## Band gaps for a set of crystals of space group I4_1/a

For 13 crystals of space group I4_1/a I computed the band gaps with r2SCAN in GPAW, and the results are collected in the table below. Unlike the other columns, the mean atomic mass is simply worked out from the formula.

| crystal | mean atomic mass (u) | band gap (eV) |
|---|---|---|
| Au2PbO4 | 95 | 0.7 |
| ZnAu2O4 | 75 | 1.7 |
| CaAu2O4 | 71 | 2.0 |
| HfSnO4 | 60 | 3.9 |
| ZnAg2O4 | 49 | 1.1 |
| LaNbO4 | 49 | 4.7 |
| GeSnO4 | 43 | 2.0 |
| NbO2 | 42 | 0.5 |
| SrMoO4 | 41 | 4.1 |
| ZnCu2O4 | 37 | 0.9 |
| NaIO4 | 36 | 2.5 |
| YVO4 | 34 | 3.1 |
| Li4PH | 10 | 1.6 |

The band gap is largest for LaNbO4, at 4.7 eV, and smallest for NbO2, at 0.5 eV. Comparing the mean atomic mass with the band gap row by row, no consistent pattern shows up. Taking only the 3 crystals that contain zinc, the average band gap is 1.2 eV, compared with 2.5 eV for those that do not.